# Calculated volume per atom and density of crystals of space group F-43m that contain oxygen

The table below gives the volume per atom and density of 18 crystals of space group F-43m that contain oxygen, calculated with CHGNet 0.3.0 in the chgnet package. The mean atomic mass is simply derived from the formula and is not a calculated result.

| crystal | volume per atom (Å³) | mean atomic mass (u) | density (g/cm³) |
|---|---|---|---|
| HfSiO4 | 23.298 | 45.1 | 3.214 |
| BaNaNbBiO6 | 15.296 | 55.8 | 6.060 |
| BaSrFeBiO6 | 14.330 | 58.6 | 6.788 |
| BaLaPbPO6 | 14.040 | 61.0 | 7.220 |
| SrFePbBiO6 | 13.986 | 65.6 | 7.784 |
| SrCaFeBiO6 | 13.655 | 48.9 | 5.941 |
| BaSrHfTiO6 | 13.597 | 54.7 | 6.684 |
| BaCaNbFeO6 | 13.243 | 42.2 | 5.293 |
| CaNbFePbO6 | 12.892 | 49.2 | 6.337 |
| ZnGa4CdO8 | 11.398 | 41.8 | 6.085 |
| Mg4TiSnO8 | 11.290 | 28.0 | 4.116 |
| ZnFe4GeO8 | 11.114 | 35.0 | 5.223 |
| CaCdCo4O8 | 11.042 | 36.9 | 5.545 |
| MgCdCo4O8 | 10.456 | 35.7 | 5.677 |
| CdCo4CuO8 | 10.249 | 38.5 | 6.246 |
| TiNi4SiO8 | 10.182 | 31.3 | 5.111 |
| Ni4SiGeO8 | 9.966 | 33.1 | 5.516 |
| MgZnAl4O8 | 9.742 | 23.3 | 3.964 |

The largest volume per atom belongs to HfSiO4 (23.298 Å³), and the smallest volume per atom to MgZnAl4O8 (9.742 Å³). The volume per atom and the mean atomic mass tend to rise together: crystals with a larger volume per atom mostly show a higher mean atomic mass. This does not hold for HfSiO4 and SrFePbBiO6. The volume per atom of HfSiO4 is larger, at 23.298 Å³ against 13.986 Å³, but its mean atomic mass is lower, at 45.1 u against 65.6 u.